# Density and mean nearest-neighbour distance of crystals that contain aluminium from calculation

For 7 crystals that contain aluminium, we calculated the density and mean nearest-neighbour distance with PET-OMAD-S, using UPET. The results are given below. Mean atomic masses are obtained from the formula and are not results of the calculations.

```
crystal      structure  density (g/cm³)  mean nearest-neighbour distance (Å)  mean atomic mass (u)
MgAl7             R-3m              2.6                               2.8392                 26.65
Al2AsP              Pm              3.1                               2.3956                 39.96
AlSb2As3          P3m1              4.5                               2.5749                 82.54
VAl            WC type              4.6                               2.6861                 38.96
YSc2AlN4          C2/m              4.8                               2.1869                 32.73
Al2CdTe2Se2         C2              4.8                               2.5122                 82.79
Lu2ScAlO6       P4/mmm              7.5                               2.0283                 51.79
```

Of the crystals in the table, MgAl7 has the largest mean nearest-neighbour distance (2.8392 Å) and Lu2ScAlO6 the smallest mean nearest-neighbour distance (2.0283 Å). A larger mean nearest-neighbour distance is, in most cases, accompanied by a lower density. The trend does not hold for VAl and Al2AsP. Although the mean nearest-neighbour distance of VAl is larger (2.6861 Å compared with 2.3956 Å), its density is higher, at 4.6 g/cm³ against 3.1 g/cm³.